Computed density of states near the Fermi level and work function for films with (100) faces

We calculated the density of states near the Fermi level and work function of 17 films with (100) faces. The calculations used LDA and were run in SIESTA 5.4.2. These calculations start from structures relaxed with a different method, PBE.

| crystal | crystal structure | film | DOS within 0.2 eV of the Fermi level (states/eV per atom) | work function (eV) |
|---|---|---|---|---|
| Ni2Au(100) | C2/m | 13.1 Å | 1.6 | 5.32 |
| CoIrRu2(100) | I4/mmm | 5.6 Å | 1.7 | 5.10 |
| TiVO4(100) | I-4m2 | 5.7 Å | 0.4 | 4.99 |
| WSiGe(100) | I4mm | 8.2 Å | 0.5 | 4.84 |
| NbNi3(100) | Pmmn | 8.5 Å | 0.7 | 4.80 |
| Cu3Sn(100) | Pmmn | 8.7 Å | 0.3 | 4.74 |
| TaVO4(100) | Cmmm | 13.2 Å | 0.4 | 4.70 |
| Mn2GaSi(100) | Pmn2_1 | 7.7 Å | 0.7 | 4.69 |
| NiSb2(100) | Pnnm | 10.4 Å | 0.4 | 4.55 |
| AuSn2(100) | Pbca | 3.5 Å | 0.5 | 4.54 |
| Ga5Mo2(100) | P4/mbm | 9.1 Å | 0.5 | 4.52 |
| Fe2Co5(100) | C2/m | 3.9 Å | 1.6 | 4.37 |
| ZrTiSi2(100) | Pmn2_1 | 3.7 Å | 0.8 | 4.00 |
| HfWO4(100) | P-1 | 15.0 Å | 0.3 | 3.71 |
| Li9Al4(100) | P-1 | 8.7 Å | 0.4 | 3.24 |
| ZrHfN(100) | Pmn2_1 | 4.9 Å | 0.9 | 3.12 |
| NaMnP(100) | P4/nmm | 5.6 Å | 0.6 | 3.07 |

Across these crystals, the density of states near the Fermi level says little about the work function. Of the crystals in the table, 3 contain nickel. They average 4.89 eV in work function. The remaining crystals average 4.26 eV. At the top of the range in work function is Ni2Au(100), with 5.32 eV. At the bottom is NaMnP(100), with 3.07 eV.